Calculations with LDA in VASP supplied the change in volume per atom and distance to the site's neighbours shown for the 13 point defects in crystals that contain molybdenum in this table.

```
crystal     crystal structure                                           defect  change in volume (%)  mean distance to neighbours (Å)
WMoB4                     R3m                                            25% C                 −1.16                            1.664
MoSeS                   P-3m1  12.5% N, −3% biaxial strain in the (0001) plane                 −1.10                            1.968
Nb2AlMo2C3           P6_3/mmc                                            25% W                  0.07                            2.072
NbMoN2                   Pmm2                                            25% C                  0.96                            2.185
MoSiC2                   P3m1                        P-doped, cell of 32 atoms                  1.91                            2.295
W2MoSi6                  C222                        V-doped, cell of 36 atoms                 −0.53                            2.564
KMo3S3                 P6_3/m                                          8.33% W                  0.26                            2.597
TaMoSi3Ge                P4mm                                         8.33% Zn                  0.58                            2.651
Mo                        bcc                        W-doped, cell of 32 atoms                  0.09                            2.702
TaMo4                    I4/m                       Hf-doped, cell of 25 atoms                  0.47                            2.763
Pt3IrMo4                 Pmm2                                           25% Ta                  1.76                            2.769
Nb5MoN6                 P-6m2                                           20% Bi                 13.00                            2.781
WMoSe3S                  P3m1                                           25% Bi                  3.80                            2.828
```

The largest change in volume per atom in the set belongs to Nb5MoN6 with 20% Bi (13.00 %), and the smallest belongs to WMoB4 with 25% C (−1.16 %). As a rule, though with exceptions, a crystal whose change in volume per atom is larger also has a larger distance to the site's neighbours.

Not every pair follows it, however. For NbMoN2 with 25% C the change in volume per atom is 0.96 % and for W-doped Mo it is 0.09 %, so NbMoN2 with 25% C has the larger change in volume per atom, but its distance to the site's neighbours of 2.185 Å is smaller than the 2.702 Å found for W-doped Mo. Separating out the 3 crystals that contain niobium gives a mean change in volume per atom of 4.68 % for that group and 0.61 % for the remainder.